## Table of mean nearest-neighbour distance, density, minimum direct gap and formation energy for crystals that contain titanium

This memo reports mean nearest-neighbour distance, density, minimum direct gap and formation energy for 6 crystals that contain titanium. All values come from MS2 calculations in GPAW.

| crystal | structure | mean nearest-neighbour distance (Å) | density (g/cm³) | minimum direct gap (eV) | formation energy (eV/atom) |
|---|---|---|---|---|---|
| TiGaAu | half-Heusler | 2.611 | 9.524 | 0.999 | −0.45 |
| PbTiO3 | cubic perovskite | 2.130 | 8.270 | 1.855 | −2.33 |
| TiMnIrGe | F-43m | 2.582 | 11.524 | 1.120 | −0.65 |
| TiRhAs | half-Heusler | 2.532 | 7.502 | 1.717 | −0.90 |
| TiO2 | P4_2/nmc | 1.900 | 4.521 | 2.909 | −3.02 |
| TiSiO4 | Cmmm | 1.830 | 4.208 | 1.502 | −2.81 |

The formation energy and the mean nearest-neighbour distance mostly increase together across the table. TiSiO4 and TiO2 go the other way. TiSiO4 has the higher formation energy, −2.81 eV/atom against −3.02 eV/atom, and still its mean nearest-neighbour distance is smaller, 1.830 Å against 1.900 Å. At 2.611 Å, the mean nearest-neighbour distance of TiGaAu is the largest in the set. TiSiO4 has the smallest, 1.830 Å.